Crystals of space group P4/mmm: calculated elastic constant C11 and Debye temperature

The table lists the elastic constant C11 and Debye temperature of 6 crystals of space group P4/mmm. We calculate all values with PET-OMat-S in UPET.

| crystal | C11 (GPa) | elastic Debye temperature (K) |
|---|---|---|
| TiMoCN | 408.9 | 646.5 |
| MnFe6Co | 244.0 | 473.8 |
| SrCuO2 | 233.8 | 469.2 |
| Ti2NbRu3 | 355.4 | 427.7 |
| MgHgS2 | 115.6 | 281.6 |
| Sc5NiAg4 | 108.2 | 272.9 |

With 408.9 GPa, TiMoCN reaches the highest elastic constant C11 of the set. Sc5NiAg4 marks the other end with 108.2 GPa. A higher Debye temperature mostly goes with a higher elastic constant C11 in this set. MnFe6Co and Ti2NbRu3 illustrate a departure: the Debye temperature is 473.8 K for MnFe6Co and 427.7 K for Ti2NbRu3, but the elastic constant C11 of MnFe6Co (244.0 GPa) is lower than that of Ti2NbRu3 (355.4 GPa).